**Crystals of space group Pm-3m: elastic constant C12 and Young's modulus**

The table lists the elastic constant C12 and Young's modulus of 10 crystals of space group Pm-3m, calculated with PBEsol in VASP 6.6.1. The column of mean atomic mass is taken from the formula of each crystal.

| crystal | C12 (GPa) | Young's modulus (GPa) | mean atomic mass (u) |
|---|---|---|---|
| Ca3AsI3 | 10 | 50.98 | 82 |
| Na3IO | 18 | 54.09 | 42 |
| La3AlC | 35 | 87.19 | 91 |
| Mg3ZnSe4 | 39 | 105.87 | 57 |
| Mg3SnO | 45 | 122.32 | 42 |
| V3CdN | 188 | 142.60 | 56 |
| Fe3NiN | 89 | 192.57 | 48 |
| Sc3TlN | 56 | 210.45 | 71 |
| YIn3N4 | 110 | 260.62 | 61 |
| Zr3NbC4 | 113 | 450.90 | 52 |

- A higher elastic constant C12 mostly goes with a higher Young's modulus.
- Compared with Sc3TlN, V3CdN has the higher elastic constant C12 (188 GPa against 56 GPa) and still the lower Young's modulus (142.60 GPa against 210.45 GPa).
- Of the crystals listed, Zr3NbC4 has the highest Young's modulus, at 450.90 GPa, and Ca3AsI3 the lowest, at 50.98 GPa.